## Survey of outward shift of the neighbours and maximum shift of a host atom in point defects in crystals that contain antimony

The table below lists the outward shift of the neighbours and maximum shift of a host atom of 6 point defects in crystals that contain antimony, all calculated with PET-OMat-S in UPET.

| crystal | crystal structure | defect | mean outward shift of neighbours (Å) | max. shift of a host atom (Å) |
|---|---|---|---|---|
| Ga3In3Sb4P2 | C222 | P vacancy (site 1 of 2), cell of 23 atoms | 0.13 | 0.726 |
| Al3Ga2In2Sb7 | R3m | In vacancy (site 1 of 2), cell of 41 atoms | -0.46 | 0.514 |
| InBSbP | R3m | P vacancy, cell of 27 atoms | 0.37 | 0.426 |
| AlGa5Sb3P3 | P3m1 | Sb-on-P antisite (site 3 of 3), cell of 36 atoms | 0.20 | 0.267 |
| Zr4Co4BiSb3 | P-43m | Zr-on-Co antisite, cell of 24 atoms | 0.14 | 0.219 |
| FeSb3 | Im-3 | Fe vacancy, cell of 31 atoms | 0.03 | 0.102 |

Across this set, knowing the outward shift of the neighbours of a crystal says little about its maximum shift of a host atom. Averaged over the 3 crystals that contain phosphorus, the outward shift of the neighbours is 0.23 Å. For the others it is -0.10 Å.